# Crystals that contain iodine: elastic constant C44, density, elastic constant C13 and Young's modulus

We calculated the elastic constant C44, density, elastic constant C13 and Young's modulus of 11 crystals that contain iodine with PBE. The runs were done in GPAW. The table shows the results.

| crystal | C44 (GPa) | density (g/cm³) | C13 (GPa) | Young's modulus (GPa) |
|---|---|---|---|---|
| Cs2IF (P4/mbm) | 3 | 3.956 | 4.2 | 12.6 |
| CsSnICl2 (P4/mmm) | 4 | 3.712 | 6.2 | 23.2 |
| NaCaLaI6 (P312) | 9 | 4.079 | 12.8 | 18.5 |
| Sc2PI3 (P4/mmm) | 16 | 4.582 | 9.4 | 67.9 |
| KNaHI (P4mm) | 1 | 2.419 | 5.4 | 10.1 |
| Tl3ICl2 (P-6m2) | 7 | 5.975 | 13.5 | 13.7 |
| CsRb3I2Br2 (I4/mmm) | 3 | 3.300 | 3.5 | 13.1 |
| Rb2IBr (P4/mmm) | 3 | 3.816 | 4.0 | 14.8 |
| NaCuI2 (P4/mmm) | 11 | 4.962 | 18.7 | 28.9 |
| K2MgI4 (I4/mmm) | 4 | 3.329 | 8.7 | 14.0 |
| CuI (wurtzite) | 12 | 5.545 | 24.2 | 37.9 |

The density is highest for Tl3ICl2 (5.975 g/cm³) and lowest for KNaHI (2.419 g/cm³). The density and the elastic constant C13 tend to rise together. A higher density mostly goes with a higher elastic constant C13. The tendency does not hold for Cs2IF and K2MgI4. The density of Cs2IF is higher (3.956 g/cm³, against 3.329 g/cm³ for K2MgI4). Its elastic constant C13 is lower (4.2 GPa, against 8.7 GPa).